### Computed band gap and Poisson's ratio for crystals that contain oxygen

Here we compare 9 crystals that contain oxygen by their band gap and Poisson's ratio. Every value comes from a PBE calculation in the unnamed code.

| crystal | structure | band gap (eV) | Poisson's ratio |
|---|---|---|---|
| Lu2AlGaO6 | R3 | 4.06 | 0.2731 |
| NaNbO3 | cubic perovskite | 1.65 | 0.2609 |
| SnO2 | I4_1/amd | 1.32 | 0.3427 |
| GaInO3 | R3m | 1.21 | 0.3151 |
| MgCo2O4 | spinel | 0.90 | 0.3322 |
| InCuO2 | P6_3/mmc | 0.23 | 0.3628 |
| CdO | P6_3mc | 0.00 | 0.4060 |
| KHf2AlO6 | Fm-3m | 0.00 | 0.2975 |
| CrW2O9 | Cmmm | 0.00 | 0.2373 |

CdO has the highest Poisson's ratio in the table, 0.4060, while CrW2O9 has the lowest, 0.2373. The Poisson's ratio and the band gap show no clear relation in this table.